### Films that contain aluminium: band gap and electron affinity

Below are band gap and electron affinity of 12 films that contain aluminium, calculated with PBE using GPAW.

```
crystal,crystal structure,film,band gap (eV),electron affinity (eV)
ScAlO3(001),C2/m,6.4 Å,3.919,2.33
AlAuC2N4(010),C2/m,6.3 Å,3.444,2.64
AlInO3(100),C2/m,6.4 Å,2.498,4.21
Al2GaSbAs2(11-20),P3m1,4.2 Å,1.671,3.68
Al5B5As2N8(11-20),–,"7 Å, As at the surface",1.427,3.80
AlGa3InAs5(010),Cm,8.3 Å,1.141,3.91
Al2SbP(010),Cm,8.3 Å,1.027,4.21
Sc2AlIn2N5(010),Imm2,9.2 Å,0.992,3.19
Al4SbAs2P(11-20),–,"8 Å, Sb at the surface",0.968,4.20
Al5GaSb6(010),Cm,13.2 Å,0.731,4.04
Al2GaAs3(010),Imm2,6.1 Å,0.343,4.83
AlGaSbAs(11-20),R3m,6.4 Å,0.189,4.75
```

Crystals with a larger electron affinity mostly have a smaller band gap. Compare AlInO3(100) and Sc2AlIn2N5(010): the electron affinity of AlInO3(100) is larger (4.21 eV against 3.19 eV), while its band gap is larger (2.498 eV against 0.992 eV). With almost equal electron affinity (4.21 eV and 4.20 eV), AlInO3(100) and Al4SbAs2P(11-20) still differ clearly in band gap (2.498 eV and 0.968 eV).